Computed values for crystals of space group Cm: band gaps

For 12 crystals of space group Cm, the band gaps were calculated with HSE06@PBE, using GPAW, and are collected in the table below. Before these calculations, the structures had been relaxed with PBE+D3(BJ). The mean atomic mass is not a result of the calculations. It follows directly from the chemical formula.

| crystal | mean atomic mass (u) | band gap (eV) |
|---|---|---|
| AlGa2InS6 | 47.4 | 1.9 |
| Bi3SbTe3S3 | 122.8 | 1.0 |
| Ga8Te3Se3S2 | 77.6 | 1.3 |
| W2Mo2Se7S | 95.4 | 1.2 |
| BiAs3Te5Se | 115.1 | 0.2 |
| Al3Se2S | 45.2 | 1.9 |
| Bi2Sb2Te2SeS3 | 109.2 | 0.7 |
| Cd3HgBr3Cl5 | 79.6 | 3.5 |
| GaIn2Se3 | 89.4 | 0.9 |
| Ga3InSe4 | 80.0 | 1.2 |
| Ga2In2TeSe3 | 91.7 | 0.9 |
| GaB3AsN3 | 27.4 | 1.2 |

On the whole, the band gap and the mean atomic mass move in opposite directions: where the band gap is larger, the mean atomic mass is mostly lower. An exception can be seen in Cd3HgBr3Cl5 and GaB3AsN3. With a band gap of 3.5 eV against 1.2 eV, Cd3HgBr3Cl5 has the larger band gap, and still its mean atomic mass is higher: 79.6 u against 27.4 u for GaB3AsN3. The 3 crystals that contain bismuth have a mean band gap of 0.6 eV. For the others, the mean is 1.6 eV. With 3.5 eV, the band gap of Cd3HgBr3Cl5 is the largest in the table. The band gap of BiAs3Te5Se, 0.2 eV, is the smallest.